# Calculated density of states near the Fermi level and volume per atom of crystals that contain titanium

For 12 crystals that contain titanium, we worked out the density of states near the Fermi level and volume per atom. The method was PBEsol, and the program was VASP. The table shows the values. The mean atomic mass follows from the formula alone. It is not a result of the calculations.

```
crystal      structure  mean atomic mass (u)  DOS within 0.2 eV of the Fermi level (states/eV per atom)  volume per atom (Å³)
ZrTiC2            Pmmn                    41                                                       0.14                 11.23
HfTi2C3         I4/mmm                    52                                                       0.14                 10.76
HfTi2TaN4         Pmm2                    64                                                       0.41                 10.13
Ti4CrN5           Immm                    31                                                       0.42                  9.13
Hf2TiIrSi4          Pm                    89                                                       0.46                 15.38
ZrTiTa2Si4          Pm                    77                                                       0.48                 15.39
Ti3VSi4             Pm                    38                                                       0.54                 14.08
Ti3Ir3Si2Ge      P-62m                    94                                                       0.69                 14.59
Ti2NiW          P4/mmm                    85                                                       0.91                 14.38
LiTiAg2        Heusler                    68                                                       0.99                 15.82
Ti2TaMo3          Cmmm                    94                                                       1.08                 15.75
ZrTi2            P-6m2                    62                                                       1.15                 18.25
```

The largest volume per atom belongs to ZrTi2, with 18.25 Å³. The smallest volume per atom belongs to Ti4CrN5, with 9.13 Å³. Crystals with a larger volume per atom mostly have a higher density of states near the Fermi level as well. This is a trend, not a strict rule. ZrTiTa2Si4 does not fit the trend when compared with Ti2NiW. It has the larger volume per atom of the two (15.39 Å³ and 14.38 Å³). However, its density of states near the Fermi level is lower (0.48 states/eV per atom and 0.91 states/eV per atom). ZrTiC2 and Ti4CrN5 are also an exception. ZrTiC2 has the larger volume per atom (11.23 Å³ against 9.13 Å³), but its density of states near the Fermi level is lower (0.14 states/eV per atom against 0.42 states/eV per atom).